Computed band gaps for a set of crystals of space group R3m that contain sulfur

For 10 crystals of space group R3m that contain sulfur, the band gaps were calculated with LDA, using Quantum ESPRESSO. The table collects the results. The crystal structures had been relaxed with PBEsol before these calculations. The mean atomic mass in the table follows from the formula alone and needs no calculation.

| crystal | band gap (eV) | mean atomic mass (u) |
|---|---|---|
| Cd2Hg3Se2S3 | 0.00 | 108.07 |
| Hg2TeS | 0.00 | 140.21 |
| CdHg4S5 | 0.00 | 107.51 |
| Cd2TeS | 0.00 | 96.12 |
| SnPbTeS | 0.15 | 121.39 |
| Zn2TeS | 0.17 | 72.60 |
| KTaS3 | 0.18 | 63.25 |
| KNbS3 | 0.19 | 45.64 |
| Zn3HgPbS5 | 0.52 | 76.42 |
| Mg4CdS5 | 2.13 | 36.99 |

The band gap and the mean atomic mass tend to move in opposite directions: a larger band gap usually comes with a lower mean atomic mass. The tendency does not hold for SnPbTeS and Cd2TeS. The band gap of SnPbTeS is larger (0.15 eV against 0.00 eV), but its mean atomic mass is higher (121.39 u against 96.12 u).

Some of the crystals listed exist only on paper. The calculations do not tell which of them can be made.